Crystals that contain nitrogen and their computed mean nearest-neighbour distance and density of states near the Fermi level

For 6 crystals that contain nitrogen I ran SOGGA calculations in VASP. The table shows the resulting mean nearest-neighbour distance and density of states near the Fermi level.

```
crystal           mean nearest-neighbour distance (Å)  DOS within 0.2 eV of the Fermi level (states/eV per atom)
AlGa2AsN2 (P3m1)                               2.0075                                                      0.177
ZrV2CN2 (Imm2)                                 2.0501                                                      0.574
TiVCN (P4mm)                                   2.0573                                                      0.525
Ti2Ta2CN (P3m1)                                2.1181                                                      0.665
Zr2Ta2CN (P3m1)                                2.2006                                                      0.609
NbN (WC type)                                  2.2099                                                      0.123
```

The density of states near the Fermi level ranges from 0.123 states/eV per atom for NbN up to 0.665 states/eV per atom for Ti2Ta2CN. For these entries the density of states near the Fermi level and the mean nearest-neighbour distance look unrelated, at least without a clear trend one way or the other.